## Calculated band gap and density for crystals of space group Cm

The table lists band gap and density for 9 crystals of space group Cm, calculated with PBE in VASP 6.6.1.

```json
[
  {"crystal": "Si5N", "band gap (eV)": 0.00, "density (g/cm³)": 2.56},
  {"crystal": "Sr3HfBi", "band gap (eV)": 0.00, "density (g/cm³)": 5.56},
  {"crystal": "Al6N", "band gap (eV)": 0.00, "density (g/cm³)": 2.69},
  {"crystal": "Be3Br", "band gap (eV)": 0.00, "density (g/cm³)": 2.87},
  {"crystal": "Si13C3", "band gap (eV)": 0.03, "density (g/cm³)": 2.55},
  {"crystal": "PbO", "band gap (eV)": 0.19, "density (g/cm³)": 10.29},
  {"crystal": "PbSe", "band gap (eV)": 0.48, "density (g/cm³)": 7.81},
  {"crystal": "PbS", "band gap (eV)": 0.64, "density (g/cm³)": 7.27},
  {"crystal": "Al3B2N5", "band gap (eV)": 2.75, "density (g/cm³)": 2.31}
]
```

The band gap and the density show no clear relation in this table. Replacing one element by the next in its group gives no steady trend in the band gap: PbO 0.19 eV, PbS 0.64 eV, PbSe 0.48 eV.

Band gaps calculated with PBE are usually smaller than measured ones.